### Computed formation energy and elastic constant C33 for crystals of space group I-42d

Listed here are 10 crystals of space group I-42d together with their formation energy and elastic constant C33, which were computed with SevenNet-l3i5 using SevenNet. The mean atomic mass listed in the table is not a result of the calculations but follows directly from the chemical formula.

```
crystal  formation energy (eV/atom)  C33 (GPa)  mean atomic mass (u)
CdSnAs2                      -0.144      62.53                    95
ZnSnAs2                      -0.195      68.69                    83
In2SnTe                      -0.149      36.25                   119
ZnBeS2                       -0.932     102.19                    35
CuGeP2                       -0.071     114.91                    50
MgHfAs2                      -0.510      67.67                    88
CdSiAs2                      -0.137      67.05                    73
Mg2GeO4                      -2.297     143.19                    26
Ga2AsP                       -0.388      98.47                    61
CdSiSb2                       0.064      50.33                    96
```

Among the entries, Mg2GeO4 has the highest elastic constant C33 at 143.19 GPa, while In2SnTe has the lowest, at 36.25 GPa. The elastic constant C33 and the mean atomic mass tend to move in opposite directions: where the elastic constant C33 is higher, the mean atomic mass is mostly lower. The tendency does not hold for every pair. ZnSnAs2 has the higher elastic constant C33 (68.69 GPa against 67.05 GPa for CdSiAs2), yet its mean atomic mass of 83 u is higher than that of CdSiAs2, at 73 u.